### A table of minimum direct gaps for crystals that contain oxygen

The table lists the calculated minimum direct gaps of 16 crystals that contain oxygen, obtained at the HSE06+D3(BJ) level with VASP. The structures used here had first been relaxed with r2SCAN. The column of mean atomic masses derived from the formulas, not from the calculations.

```
crystal	mean atomic mass (u)	minimum direct gap (eV)
MgZnO2 (R-3m)	30	4.818
CaSO4 (Cmcm)	23	8.628
Li3PO4 (Pnma)	14	7.894
MgO (zinc blende)	20	5.289
Au2O (Pn-3m)	137	1.148
MgSnO3 (R32)	38	4.074
CdO (zinc blende)	64	0.994
SrGeO3 (cubic perovskite)	42	2.631
Ag2O (Pn-3m)	77	1.176
MgZnSi2O6 (C2/c)	24	6.182
CdSnO3 (R32)	56	2.166
SrSnO3 (cubic perovskite)	51	3.849
GaInO3 (P6_3/mmc)	47	3.474
ZnPbO2 (P2_1/m)	76	2.971
SrSiO3 (cubic perovskite)	33	5.332
Cu2O (Pn-3m)	48	2.046
```

At one end of the range was CaSO4, with a minimum direct gap of 8.628 eV. At the other was CdO, with 0.994 eV. Where the mean atomic mass was higher, the minimum direct gap was usually smaller. A counterexample came from SrSnO3 and SrGeO3: with 51 u the mean atomic mass of SrSnO3 was higher than the 42 u of SrGeO3, but its minimum direct gap of 3.849 eV was larger than 2.631 eV.